## Mean nearest-neighbour distance and band gap of selected crystals of space group Fddd

Calculation setup: PBEsol, code VASP. The table gives mean nearest-neighbour distance and band gap for 8 crystals of space group Fddd.

<table>
<tr><th>crystal</th><th>mean nearest-neighbour distance (Å)</th><th>band gap (eV)</th></tr>
<tr><td>TiGe2</td><td>2.61</td><td>0.0</td></tr>
<tr><td>Mg2Cu</td><td>2.66</td><td>0.0</td></tr>
<tr><td>Nb</td><td>2.72</td><td>0.0</td></tr>
<tr><td>Al2Co</td><td>2.41</td><td>0.0</td></tr>
<tr><td>LiMnO2</td><td>1.94</td><td>0.9</td></tr>
<tr><td>K2VAgSe4</td><td>2.59</td><td>0.9</td></tr>
<tr><td>K3Ca2SbO6</td><td>2.24</td><td>2.8</td></tr>
<tr><td>Na2SeO4</td><td>1.86</td><td>3.4</td></tr>
</table>

Crystals with a larger band gap tend to have a smaller mean nearest-neighbour distance, though not without exceptions. K2VAgSe4 and Al2Co do not fit the tendency. The band gap of K2VAgSe4 is larger (0.9 eV against 0.0 eV), while its mean nearest-neighbour distance is larger (2.59 Å against 2.41 Å).